For 9 crystals with the fcc structure, the table gives density and lattice parameter a. Everything in it was computed with r2SCAN+rVV10 in VASP.

```
crystal	density (g/cm³)	a (Å)
Al	2.84	3.98
Nb	8.32	4.20
Cu	9.29	3.57
Ni	9.33	3.47
Tc	11.34	3.84
Ta	16.18	4.20
Au	18.84	4.10
W	18.89	4.02
Ir	22.43	3.85
```

As far as this table goes, the lattice parameter a doesn't follow the density in any consistent way.